Calculated values of density and volume per atom for a set of crystals of three elements

For this table we calculated the density and volume per atom of 16 crystals of three elements, using PBE+D3(BJ) as implemented in VASP. Unlike the other columns, the mean atomic mass is worked out from the formula alone.

```
crystal   structure  density (g/cm³)  mean atomic mass (u)  volume per atom (Å³)
HgPI            R3m            6.485                   119                  30.6
Bi8TeSe5       P2/m            8.539                   157                  30.5
TaSbI         P-6m2            9.400                   143                  25.3
As2Te2S         R3m            6.036                    87                  24.0
AlPS4         P-42c            2.210                    31                  23.3
NbTeSe        P-6m2            7.160                   100                  23.2
ZrSeS          P3m1            4.850                    67                  23.1
MoTeSe         C2/m            7.597                   101                  22.0
SiSn3S8       P-3m1            4.162                    53                  21.3
Ge5Se2S8      P-3m1            4.329                    52                  19.9
Pt2SnS6       P-3m1            6.756                    78                  19.1
Ti3TaS8       P-3m1            4.446                    48                  18.1
CdSnO2         Imma            6.408                    66                  17.0
VWS4          P-3m1            5.938                    61                  16.9
MoTeC        Cmc2_1            7.827                    79                  16.7
TaNb3O8        P2/m            6.696                    49                  12.1
```

Looking at mean atomic mass and density side by side, most crystals with a higher mean atomic mass also show a higher density. One exception is ZrSeS. Its mean atomic mass is higher than that of TaNb3O8 (67 u against 49 u), yet its density is lower (4.850 g/cm³ against 6.696 g/cm³).

Even with heavier atoms, ZrSeS is less dense than TaNb3O8, since its volume per atom of 23.1 Å³ is larger than the 12.1 Å³ of TaNb3O8. A further case is HgPI compared with MoTeC. Here HgPI has the higher mean atomic mass, 119 u against 79 u, and still its density (6.485 g/cm³) is lower than that of MoTeC (7.827 g/cm³). Why is HgPI less dense than MoTeC despite its heavier atoms? Each atom occupies more space (30.6 Å³ against 16.7 Å³), and that outweighs the extra mass. Of all entries, AlPS4 has the lowest density and TaSbI the highest, at 2.210 g/cm³ and 9.400 g/cm³ respectively. If you split the table, the 8 crystals that contain sulfur come to a mean density of 4.841 g/cm³, compared with 7.514 g/cm³ for the rest.